Data on crystals of space group P3m1: band gaps

The table below lists the band gaps of 15 crystals of space group P3m1, calculated with HSE06+D3(BJ) in VASP 6.6.1. The crystal structures were relaxed with PBE before these calculations. From the formula alone follows the mean atomic mass, so this column is not a calculated result.

| crystal | band gap (eV) | mean atomic mass (u) |
|---|---|---|
| Cd4Hg2Se5S | 0.716 | 106.48 |
| AlIn5N6 | 0.771 | 57.09 |
| BaGaGeH | 0.714 | 70.17 |
| ZnCd2S3 | 2.261 | 64.40 |
| Si2PbC3 | 1.128 | 49.90 |
| Cd2SeS | 1.670 | 83.96 |
| Si2GeC3 | 2.168 | 27.47 |
| CuInS2 | 0.000 | 60.62 |
| Al2PN | 0.227 | 24.74 |
| AlGa2SbAs2 | 0.500 | 73.01 |
| Be2CdHgSe4 | 1.498 | 80.86 |
| InCuSe2 | 0.000 | 84.08 |
| Si2SnC3 | 1.511 | 35.15 |
| In3As2P | 0.485 | 87.55 |
| Al2GaSb3 | 1.121 | 81.49 |

In this set of crystals, the mean atomic mass does not follow the band gap in any clear way. The band gap falls steadily along Si2GeC3 2.168 eV, Si2SnC3 1.511 eV, Si2PbC3 1.128 eV, where a single element is replaced by the next one down its group. Taking only the 4 crystals that contain indium, the mean band gap comes to 0.314 eV. The remaining crystals give 1.229 eV. Although the band gap of Cd4Hg2Se5S (0.716 eV) is close to that of BaGaGeH (0.714 eV), their mean atomic mass differs clearly, at 106.48 u and 70.17 u. Some of these crystals exist only on paper, and calculations like these cannot tell which of them can be made.